### Substitution energy and maximum gap near the Fermi level across antimony-doped crystals

Using VASP with PBE, we calculated the substitution energy and maximum gap near the Fermi level of 9 antimony-doped crystals. The table summarises these values.

| crystal | crystal structure | defect | substitution energy (eV) | max. gap near the Fermi level (eV) |
|---|---|---|---|---|
| C | diamond | Sb-doped, cell of 54 atoms | 16.161 | 3.516 |
| BaTiFe2O6 | R3 | Sb-doped, cell of 40 atoms | 4.991 | 0.749 |
| Mg5ZnO6 | P2/m | Sb-doped, cell of 48 atoms | 4.969 | 2.292 |
| GaN | wurtzite | Sb-doped, +0.75% biaxial strain in the (0001) plane, cell of 36 atoms | 4.124 | 1.015 |
| Ge3N4 | I-43d | Sb-doped, cell of 28 atoms | 3.023 | 0.800 |
| AlGaCu2Se4 | I-4 | Sb-doped, cell of 32 atoms | 1.724 | 0.243 |
| ZrSn2S6 | – | Sb-doped, sheet, cell of 27 atoms | 0.684 | 0.471 |
| Al3Ga2InAs6 | Cm | Sb-doped, cell of 24 atoms | 0.620 | 0.477 |
| TiSn3S8 | R-3m | Sb-doped, cell of 48 atoms | 0.511 | 0.236 |

There is a general tendency for the maximum gap near the Fermi level to be larger in crystals whose substitution energy is higher. Not every pair follows this. Although Sb-doped BaTiFe2O6 has a higher substitution energy than Sb-doped GaN (4.991 eV against 4.124 eV), its maximum gap near the Fermi level is smaller (0.749 eV against 1.015 eV). Among these crystals, Sb-doped C has the largest maximum gap near the Fermi level, at 3.516 eV, and Sb-doped TiSn3S8 the smallest maximum gap near the Fermi level, at 0.236 eV.